Here we summarize r2SCAN calculations in the unnamed plane-wave code of the change in volume per atom and distance to the site's neighbours for 7 silver-doped crystals that contain oxygen.

| crystal | crystal structure | defect | change in volume (%) | mean distance to neighbours (Å) |
|---|---|---|---|---|
| CaCuO2 | P4/mmm | Ag-doped, cell of 32 atoms | 0.33 | 2.6076 |
| CaZnO2 | P3m1 | Ag-doped, cell of 48 atoms | -0.47 | 2.2318 |
| InGaZnO4 | R3m | Ag-doped, cell of 28 atoms | -0.12 | 2.2083 |
| MnAl2O4 | spinel | Ag-doped, cell of 56 atoms | 0.67 | 2.1450 |
| Al2CoO4 | spinel | Ag-doped, cell of 56 atoms | 1.27 | 2.1382 |
| ZnSiO3 | R-3 | Ag-doped, cell of 40 atoms | 2.06 | 2.1306 |
| SiO2 | Ibam | Ag-doped, cell of 54 atoms | 1.34 | 1.9787 |

Crystals with a larger distance to the site's neighbours mostly have a smaller change in volume per atom, though the trend is not strict. The trend does not hold for Ag-doped CaCuO2 and Ag-doped CaZnO2. With 2.6076 Å against 2.2318 Å, Ag-doped CaCuO2 has the larger distance to the site's neighbours, and still its change in volume per atom, at 0.33 %, is larger than that of Ag-doped CaZnO2, at -0.47 %. The change in volume per atom spans from -0.47 % for Ag-doped CaZnO2 to 2.06 % for Ag-doped ZnSiO3. With almost equal distance to the site's neighbours (2.1450 Å for Ag-doped MnAl2O4, 2.1306 Å for Ag-doped ZnSiO3), these two still differ clearly in change in volume per atom: 0.67 % against 2.06 %.